Computed mean nearest-neighbour distance and formation energy for crystals of three elements

Calculations with PBEsol, carried out in VASP, provide the mean nearest-neighbour distance and formation energy of the 15 crystals of three elements listed below. Unlike the other columns, the mean atomic mass derives from the chemical formula alone.

| crystal | mean nearest-neighbour distance (Å) | mean atomic mass (u) | formation energy (eV/atom) |
|---|---|---|---|
| ZnCu3O4 (Pm-3m) | 2.10 | 40 | −0.727 |
| Ge3SnTe4 (Cm) | 2.86 | 106 | −0.138 |
| ZnNiO2 (Cm) | 1.93 | 39 | −0.955 |
| Si4GeSn (P3m1) | 2.41 | 51 | 0.111 |
| Ca2NCl (P-3m1) | 2.55 | 32 | −1.610 |
| CrFe2Si (Heusler) | 2.39 | 48 | −0.340 |
| In3As2P (C222_1) | 2.58 | 88 | −0.195 |
| CaNbO3 (R-3c) | 2.09 | 36 | −2.923 |
| Cu4AgS4 (P-3m1) | 2.26 | 54 | −0.190 |
| Ge4Se3S5 (Cm) | 2.44 | 57 | −0.205 |
| BaHCl (P6_3/mmc) | 2.77 | 58 | −1.606 |
| Ga2InSb3 (P3m1) | 2.67 | 103 | −0.081 |
| Zr3Hf2S10 (I4/mmm) | 2.67 | 63 | −1.324 |
| MgSc2C2 (P-6m2) | 2.18 | 28 | 0.143 |
| LaGe2Sn2 (P-3m1) | 2.84 | 104 | −0.337 |

At 2.86 Å, the mean nearest-neighbour distance of Ge3SnTe4 is the largest in this set. That of ZnNiO2, at 1.93 Å, is the smallest. The data indicate that mean atomic mass and mean nearest-neighbour distance tend to increase together. A higher mean atomic mass is mostly accompanied by a larger mean nearest-neighbour distance. The tendency is not followed by Cu4AgS4 and Ca2NCl. Here Cu4AgS4 has the higher mean atomic mass, 54 u compared with 32 u, while its mean nearest-neighbour distance of 2.26 Å is smaller than the value of 2.55 Å for Ca2NCl.